## Density and volume per atom in crystals of space group P3m1 that contain selenium

The table below lists 10 crystals of space group P3m1 that contain selenium. For each crystal it gives the density and volume per atom. All values were calculated with r2SCAN+D3(BJ) in VASP.

```
crystal       density (g/cm³)  volume per atom (Å³)
Nb2Mo2SeS7                5.0                 18.93
Ti2TeSe2S                 5.0                 22.80
GaInSe2                   5.3                 26.99
In4TeSe2S                 5.3                 30.30
Ga2Ag2TeSe3               5.6                 26.51
Hf3Ta2Te2Se8              8.0                 24.80
HfWSe3S                   8.0                 21.90
VPt2Te3Se3                8.6                 22.89
W4Se5S3                   8.7                 19.53
Bi8TeSe3                  8.9                 31.79
```

Which crystal has the largest volume per atom? The answer is Bi8TeSe3, with 31.79 Å³. The smallest volume per atom is found for Nb2Mo2SeS7, with 18.93 Å³. Does the volume per atom depend on the density here? The table gives no clear sign of it.

Here is the rule for density. Divide the mean atomic mass by the volume per atom. With the mass in u and the volume in Å³, multiplying by 1.6605 gives g/cm³. Let us compare averages. The 6 crystals that contain tellurium have a mean volume per atom of 26.52 Å³. The rest have a mean volume per atom of 21.84 Å³.